## Crystals of space group F-43m: minimum direct gap, effective electron mass and effective hole mass

For 8 crystals of space group F-43m, the minimum direct gap, effective electron mass and effective hole mass were calculated with PBE using SIESTA. The results are given below. The geometries used here had been relaxed with PBEsol. Unlike the other columns, the mean atomic mass follows directly from the formula.

| crystal | minimum direct gap (eV) | electron mass (mₑ) | hole mass (mₑ) | mean atomic mass (u) |
|---|---|---|---|---|
| InAlSb2 | 0.7 | 0.1 | 0.1 | 96.33 |
| AlInAs2 | 0.8 | 0.1 | 0.1 | 72.91 |
| MgZnGa4O8 | 3.1 | 0.3 | 2.4 | 35.47 |
| LiLu4AlSe8 | 0.6 | 0.3 | 0.4 | 97.54 |
| AlInP2 | 1.3 | 0.3 | 0.3 | 50.94 |
| MgAl4CdO8 | 3.7 | 0.3 | 1.1 | 26.62 |
| LiLu4AlS8 | 1.0 | 0.4 | 0.5 | 70.73 |
| MgSc4ZnO8 | 3.7 | 0.6 | 1.1 | 28.39 |

In most cases, a larger minimum direct gap goes with a larger effective hole mass. The tendency does not hold for AlInAs2 and LiLu4AlSe8. Although AlInAs2 has the larger minimum direct gap, 0.8 eV compared with 0.6 eV, its effective hole mass of 0.1 mₑ is smaller than the 0.4 mₑ of LiLu4AlSe8. Averaged over the 3 crystals that contain oxygen, the effective hole mass is 1.5 mₑ, against 0.3 mₑ for the rest.